Listed are 7 crystals of space group P31m and their lattice parameter c, mean nearest-neighbour distance and density of states near the Fermi level. The calculations used PBEsol and were carried out in GPAW 26.7.0. The mean atomic mass is not a calculated result. It follows from the chemical formula.

\begin{tabular}{lrrrr}
\hline
crystal & c (Å) & mean nearest-neighbour distance (Å) & DOS within 0.2 eV of the Fermi level (states/eV per atom) & mean atomic mass (u) \\
\hline
AlMoC & 4.6098 & 2.066 & 0.651 & 44.98 \\
TiMoC & 4.7635 & 2.094 & 0.608 & 51.94 \\
HfMoC & 4.9342 & 2.158 & 0.588 & 95.48 \\
ZrMoC & 4.9859 & 2.162 & 0.619 & 66.39 \\
NiBi2 & 6.1869 & 2.638 & 0.434 & 158.88 \\
PdBi2 & 6.0730 & 2.778 & 0.437 & 174.79 \\
PtBi2 & 6.1378 & 2.784 & 0.392 & 204.35 \\
\hline
\end{tabular}

Crystals with a higher mean atomic mass tend to have a lower density of states near the Fermi level. Not every crystal fits. ZrMoC has the higher mean atomic mass (66.39 u, against 51.94 u for TiMoC) but the higher density of states near the Fermi level (0.619 states/eV per atom, against 0.608 states/eV per atom). In the series NiBi2 0.434 states/eV per atom, PdBi2 0.437 states/eV per atom, PtBi2 0.392 states/eV per atom, one element moves down its group, but the density of states near the Fermi level neither rises nor falls all the way. At one end of the density of states near the Fermi level column stands AlMoC with 0.651 states/eV per atom. At the other end stands PtBi2 with 0.392 states/eV per atom.